Films with (100) faces compared by mean nearest-neighbour distance and density of states near the Fermi level

Here we collect the mean nearest-neighbour distance and density of states near the Fermi level of 16 films with (100) faces. Every value was calculated with PBEsol, using the unnamed plane-wave code.

<table>
<tr><th>crystal</th><th>crystal structure</th><th>film</th><th>mean nearest-neighbour distance (Å)</th><th>DOS within 0.2 eV of the Fermi level (states/eV per atom)</th></tr>
<tr><td>ZrHfCu(100)</td><td>I4mm</td><td>4.7 Å</td><td>2.73</td><td>1.382</td></tr>
<tr><td>Ta2Ga3(100)</td><td>P4/m</td><td>22.1 Å</td><td>2.65</td><td>0.482</td></tr>
<tr><td>Cu2AgSn(100)</td><td>–</td><td>9 Å, Sn at the surface</td><td>2.65</td><td>0.299</td></tr>
<tr><td>LaCuAuGe2(100)</td><td>I-4m2</td><td>8.5 Å</td><td>2.61</td><td>0.445</td></tr>
<tr><td>TiTaSi2Ge2(100)</td><td>C2</td><td>10.6 Å</td><td>2.56</td><td>0.499</td></tr>
<tr><td>Y2Ni2Ge(100)</td><td>–</td><td>8 Å, Ni at the surface</td><td>2.55</td><td>0.723</td></tr>
<tr><td>VReSi4(100)</td><td>C2/m</td><td>7.7 Å</td><td>2.50</td><td>0.675</td></tr>
<tr><td>Al5Cu3Ru2(100)</td><td>C2/m</td><td>18.2 Å</td><td>2.48</td><td>0.427</td></tr>
<tr><td>Fe4Ni(100)</td><td>–</td><td>12 Å, Fe at the surface</td><td>2.38</td><td>1.126</td></tr>
<tr><td>Ni4BiAs3(100)</td><td>Imm2</td><td>5.5 Å</td><td>2.34</td><td>0.482</td></tr>
<tr><td>NiPdSi2(100)</td><td>Pmn2_1</td><td>8.5 Å</td><td>2.29</td><td>0.399</td></tr>
<tr><td>MnP(100)</td><td>Pnma</td><td>5.1 Å</td><td>2.27</td><td>0.742</td></tr>
<tr><td>ZrTa2C3(100)</td><td>P2_1/m</td><td>5.5 Å</td><td>2.10</td><td>0.491</td></tr>
<tr><td>TiMoN(100)</td><td>Imma</td><td>4.1 Å</td><td>2.01</td><td>0.990</td></tr>
<tr><td>Ti2Nb2SO7(100)</td><td>–</td><td>13 Å, S at the surface</td><td>1.97</td><td>0.501</td></tr>
<tr><td>AlB2PN2(100)</td><td>Imm2</td><td>3.8 Å</td><td>1.53</td><td>0.379</td></tr>
</table>

No crystal here goes above the density of states near the Fermi level of ZrHfCu(100), which is 1.382 states/eV per atom, or below that of Cu2AgSn(100), which is 0.299 states/eV per atom. We looked for a connection between the density of states near the Fermi level and the mean nearest-neighbour distance in these data, but there is no clear one. The density of states near the Fermi level of Ta2Ga3(100), 0.482 states/eV per atom, is very close to that of ZrTa2C3(100), 0.491 states/eV per atom. Their mean nearest-neighbour distance is not: 2.65 Å for Ta2Ga3(100) and 2.10 Å for ZrTa2C3(100).